This entry collects volume per atom, bulk modulus and minimum optical phonon frequency of 8 crystals that contain iodine. We calculated everything with LDA, using CP2K 2026.2.

<table>
<tr><th>crystal</th><th>structure</th><th>volume per atom (Å³)</th><th>bulk modulus (GPa)</th><th>min. optical phonon at Γ (cm⁻¹)</th></tr>
<tr><td>AgBiPI</td><td>R3m</td><td>25.4</td><td>57</td><td>57.6</td></tr>
<tr><td>AgBiAsI</td><td>R3m</td><td>26.8</td><td>49</td><td>52.6</td></tr>
<tr><td>AgBiSbI</td><td>R3m</td><td>29.4</td><td>41</td><td>50.3</td></tr>
<tr><td>Zn2SbI</td><td>P3m1</td><td>29.6</td><td>35</td><td>32.8</td></tr>
<tr><td>AgSbI4</td><td>P3m1</td><td>32.6</td><td>35</td><td>21.5</td></tr>
<tr><td>GeBi2I2</td><td>R-3m</td><td>32.5</td><td>30</td><td>-40.5</td></tr>
<tr><td>LaYGeI2</td><td>R3m</td><td>32.9</td><td>28</td><td>58.6</td></tr>
<tr><td>ScAgI4</td><td>P2/m</td><td>32.8</td><td>19</td><td>26.5</td></tr>
</table>

On the whole, crystals with a higher bulk modulus have a smaller volume per atom, though not every pair follows this. Not every pair follows it. For AgSbI4 the bulk modulus is 35 GPa and for GeBi2I2 it is 30 GPa, but the volume per atom of AgSbI4 (32.6 Å³) is larger than that of GeBi2I2 (32.5 Å³). The volume per atom runs from 25.4 Å³ for AgBiPI up to 32.9 Å³ for LaYGeI2.

Reading the phonon frequencies: a negative entry marks an imaginary mode, and that tells us the structure is not stable in this form.